## Crystals that contain selenium: mean nearest-neighbour distance and net spin moment per atom

Calculated values of the mean nearest-neighbour distance and net spin moment per atom follow for 11 crystals that contain selenium. The method is rev-vdW-DF2, and the program is VASP 6.6.1.

| crystal | structure | mean nearest-neighbour distance (Å) | net moment per atom (μB) |
|---|---|---|---|
| Fe3Cu3Se5S | P3m1 | 2.33 | 0.619 |
| MnGeP2Se6 | C2 | 2.34 | 0.500 |
| CrMoSnSe6 | P3m1 | 2.59 | 0.246 |
| V2PtSnSe8 | P3m1 | 2.57 | 0.191 |
| ZrVSe4 | P-6m2 | 2.61 | 0.147 |
| NbFeSe4 | P2/m | 2.46 | 0.128 |
| VSn3Se8 | P-3m1 | 2.62 | 0.096 |
| Ti2VMoSe8 | P2/m | 2.53 | 0.050 |
| TiPtTe2Se2 | P-3m1 | 2.65 | 0.048 |
| Re4TeSe5S2 | P3m1 | 2.52 | 0.030 |
| Mn2P2Se3S3 | R3 | 2.22 | 0.000 |

In the table, TiPtTe2Se2 has the largest mean nearest-neighbour distance, at 2.65 Å, and Mn2P2Se3S3 has the smallest mean nearest-neighbour distance, at 2.22 Å. The mean nearest-neighbour distance does not follow the net spin moment per atom in any evident way in this table.